We calculate maximum atomic spin moment and gap between filled and empty levels for 7 point defects in crystals that contain selenium with PBE, using GPAW, and list them below. These calculations use structures relaxed earlier with PBEsol.

\begin{tabular}{lrrrr}
\hline
crystal & crystal structure & defect & max. spin moment of an atom (μB) & gap between filled and empty levels (eV) \\
\hline
GeSeS & Cc & 8.33\% Sb & 0.253 & 0.3 \\
NaAl3H6Se2O14 & R-3m & H vacancy, cell of 25 atoms & 0.433 & 0.6 \\
Na3SbSe4 & I-43m & As-doped, cell of 32 atoms & 0.245 & 0.0 \\
BiSb3Se6 & – & Se vacancy (site 4 of 6), sheet, cell of 19 atoms & 0.000 & 0.0 \\
InTlSe2 & I4/mcm & 25\% Mg & 0.059 & 0.0 \\
MgSe2O5 & Pbcn & In-doped, cell of 32 atoms & 0.167 & 0.3 \\
ZnHgSeSO8 & Pm & F-doped, cell of 24 atoms & 0.135 & 0.0 \\
\hline
\end{tabular}

Of all entries, the H vacancy in NaAl3H6Se2O14 has the largest maximum atomic spin moment, 0.433 μB, and the Se vacancy in BiSb3Se6 the smallest, 0.000 μB. Sorting by gap between filled and empty levels roughly sorts by maximum atomic spin moment too: the larger the gap between filled and empty levels, the larger the maximum atomic spin moment, on the whole. Not every pair follows the rule. The gap between filled and empty levels of In-doped MgSe2O5 is larger than that of As-doped Na3SbSe4, 0.3 eV against 0.0 eV, yet its maximum atomic spin moment, 0.167 μB, is smaller than that of As-doped Na3SbSe4, 0.245 μB.